## Crystals of space group I4/mcm that contain cobalt, calculated lattice parameter a, density and formation energy

For 7 crystals of space group I4/mcm that contain cobalt, the lattice parameter a, density and formation energy were calculated with MACE-MPA-0, using MACE. The values are given in the table below. The mean atomic mass is included for reference. It is obtained from the formula, not from the calculations.

```
crystal  a (Å)  mean atomic mass (u)  density (g/cm³)  formation energy (eV/atom)
CoSn2    6.357                  98.8             8.83                     -0.0707
Co2B     4.948                  42.9             8.26                     -0.2631
Co2Pd    5.667                  74.8             9.07                      0.4235
Co2Ru    5.608                  73.0             9.44                      0.5260
Co2Ir    5.682                 103.4            12.75                      0.4079
Ta2Co    6.108                 140.3            14.91                     -0.2594
Co2Cu    5.626                  60.5             8.35                      0.3909
```

As a rule, the crystals with the larger lattice parameter a are also those with the higher mean atomic mass. This does not hold for CoSn2 and Co2Ir. The lattice parameter a of CoSn2 is larger (6.357 Å against 5.682 Å), but its mean atomic mass is lower (98.8 u against 103.4 u). Of the crystals listed, CoSn2 has the largest lattice parameter a, at 6.357 Å, and Co2B the smallest, at 4.948 Å. Although the lattice parameter a of Co2Ir (5.682 Å) is close to that of Co2Cu (5.626 Å), their mean atomic mass differs clearly: 103.4 u against 60.5 u.